Computed values for crystals of four elements: net spin moments per atom

The table lists the net spin moments per atom of 9 crystals of four elements. The values were calculated with HISS in the unnamed plane-wave code. The geometries come from an earlier relaxation with HSE06. The mean atomic mass was not computed in the calculations. It is derived from the formula.

| crystal | mean atomic mass (u) | net moment per atom (μB) |
|---|---|---|
| Ba2CuP2O8 (C2/m) | 41 | 0.077 |
| BaY2NiO5 (Immm) | 50 | 0.222 |
| La2MnCdO6 (R3) | 54 | 0.300 |
| La2MgMnO6 (R-3) | 45 | 0.300 |
| La2MnCdO6 (R-3) | 54 | 0.300 |
| Ba2Al3FeO8 (P3) | 39 | 0.357 |
| MgMnW2O8 (P-1) | 48 | 0.417 |
| MgMnW2O8 (P2) | 48 | 0.417 |
| Ba2GaFe3O8 (P3) | 46 | 1.071 |

The net spin moment per atom of Ba2GaFe3O8 is 1.071 μB. This is the largest value in the table. The net spin moment per atom of Ba2CuP2O8 is the smallest, at 0.077 μB. These crystals show no clear trend in the mean atomic mass with the net spin moment per atom.